The table below lists the density of states near the Fermi level and mean nearest-neighbour distance of 17 films that contain aluminium, all calculated with r2SCAN in VASP 6.6.1.

| crystal | crystal structure | film | DOS within 0.2 eV of the Fermi level (states/eV per atom) | mean nearest-neighbour distance (Å) |
|---|---|---|---|---|
| Al4RuMo(100) | Cmmm | 6.8 Å | 0.72 | 2.599 |
| AlMoB(001) | Cmcm | 4.6 Å | 0.61 | 2.136 |
| TiAlNi2(110) | Heusler | 4.1 Å | 1.02 | 2.393 |
| AlRu2W(110) | Heusler | 8.6 Å | 0.60 | 2.553 |
| Sc2AlSi2(100) | P4/mbm | 19.6 Å | 0.43 | 2.550 |
| AlNi(100) | C2/m | 16.0 Å | 0.55 | 2.428 |
| TiAlN2(11-20) | R-3m | 8.7 Å | 0.42 | 1.992 |
| Al3Ru2(101) | I4/mmm | 12.0 Å | 0.34 | 2.509 |
| Al3Fe2(001) | I4/mmm | 14.2 Å | 0.66 | 2.412 |
| TiAl2Co(11-20) | R3m | 4.3 Å | 0.87 | 2.405 |
| AlCu3(100) | Pmmn | 6.3 Å | 0.40 | 2.546 |
| TaAlSiC(11-20) | R3m | 4.5 Å | 0.40 | 2.160 |
| Zr3Al(0001) | P6_3/mmc | 10.0 Å | 1.42 | 2.981 |
| Sr2AlPd2(100) | Fdd2 | 5.1 Å | 0.62 | 2.700 |
| TiAl(100) | P4/nmm | 5.6 Å | 0.71 | 2.697 |
| Nb3Al8(100) | C2/m | 4.6 Å | 0.42 | 2.660 |
| ZrAl3(100) | I4/mmm | 4.0 Å | 0.55 | 2.705 |

Of all the crystals here, Al3Ru2(101) has the lowest density of states near the Fermi level, 0.34 states/eV per atom, and Zr3Al(0001) the highest, 1.42 states/eV per atom. Sorting by density of states near the Fermi level tells little about mean nearest-neighbour distance. The two look unrelated in this set.